**Crystals of four elements: density, mean nearest-neighbour distance and density of states near the Fermi level**

The following 9 crystals of four elements were calculated with LDA in GPAW 26.7.0, and the table reports their density, mean nearest-neighbour distance and density of states near the Fermi level.

```
crystal	density (g/cm³)	mean nearest-neighbour distance (Å)	DOS within 0.2 eV of the Fermi level (states/eV per atom)
TaMoCN (Pmm2)	12.333	2.1799	0.1
NiPdRuSi6 (P3m1)	5.613	2.3662	0.3
KLaNb2O6 (I-42m)	6.164	2.1198	0.3
TiTaNbC3 (P3m1)	9.504	2.1756	0.3
Sr2FeCoO6 (Fm-3m)	6.141	2.0204	0.4
Ti3Pd3Si2Ge (P-62m)	7.556	2.4832	0.5
NbCoIrRu (Pmmm)	13.966	2.6399	0.8
TaMnAlRu (F-43m)	11.261	2.5927	0.9
TiAgIrMo (Pmm2)	12.496	2.7113	0.9
```

There is a general tendency for the density of states near the Fermi level to increase along with the mean nearest-neighbour distance, with some departures from it. The trend does not hold for TaMoCN and Sr2FeCoO6. Although the mean nearest-neighbour distance of TaMoCN is larger (2.1799 Å compared with 2.0204 Å), its density of states near the Fermi level of 0.1 states/eV per atom is lower than the 0.4 states/eV per atom of Sr2FeCoO6.